### Table of maximum atomic spin moment and density of states near the Fermi level for point defects in crystals that contain indium

Calculated values of maximum atomic spin moment and density of states near the Fermi level for 6 point defects in crystals that contain indium follow. Method: PBEsol. Program: unnamed code.

```
crystal,crystal structure,defect,max. spin moment of an atom (μB),DOS within 0.4 eV of the Fermi level (states/eV per atom)
MnInCu4,P6_3mc,"Cu-on-Mn antisite, cell of 36 atoms",3.916,0.374
In,I4/mmm,"far pair of V dopants, cell of 32 atoms",2.642,0.540
In2CuO4,spinel,"In vacancy, cell of 27 atoms",0.760,0.574
MnInNi2,Heusler,"In vacancy, cell of 31 atoms",3.601,0.714
In2CoAu2,P3m1,"far pair of Cu dopants, cell of 30 atoms",0.899,0.777
InNi3,Cu3Au type,"Pd-doped, cell of 32 atoms",0.275,1.135
```

A higher density of states near the Fermi level tends to go with a smaller maximum atomic spin moment. The In vacancy in MnInNi2 is an exception: its density of states near the Fermi level is higher than that of In (far pair of V dopants) (0.714 states/eV per atom against 0.540 states/eV per atom), yet its maximum atomic spin moment is larger (3.601 μB against 2.642 μB). The maximum atomic spin moment ranges from 0.275 μB for Pd-doped InNi3 to 3.916 μB for the Cu-on-Mn antisite in MnInCu4.